Calculation setup: PBEsol, code VASP 6.6.1. The table gives maximum shift of a host atom and maximum gap near the Fermi level for 8 niobium interstitials.

```
crystal	crystal structure	defect	max. shift of a host atom (Å)	max. gap near the Fermi level (eV)
LaNbO4	I4_1/a	Nb interstitial, cell of 25 atoms	0.33	2.408
TaNbO5	Amm2	Nb interstitial, +1% biaxial strain in the (001) plane, cell of 29 atoms	1.02	1.355
Y2TaNbO8	C2	Nb interstitial, cell of 25 atoms	0.27	2.176
YScNb2O8	P2	Nb interstitial, cell of 25 atoms	0.26	1.916
YNbGe2O8	I-4	Nb interstitial, cell of 25 atoms	2.29	1.793
Sc2TaNbO8	P2	Nb interstitial, cell of 25 atoms	0.19	1.969
Na2TaNbO6	C2	Nb interstitial, cell of 31 atoms	2.67	2.517
Ta3NbO10	Amm2	Nb interstitial, cell of 29 atoms	0.62	2.099
```

Sorted by maximum gap near the Fermi level, the maximum shift of a host atom values are scattered without a clear pattern. The largest maximum gap near the Fermi level in the table belongs to the Nb interstitial in Na2TaNbO6 (2.517 eV), the smallest to the Nb interstitial in TaNbO5 (1.355 eV).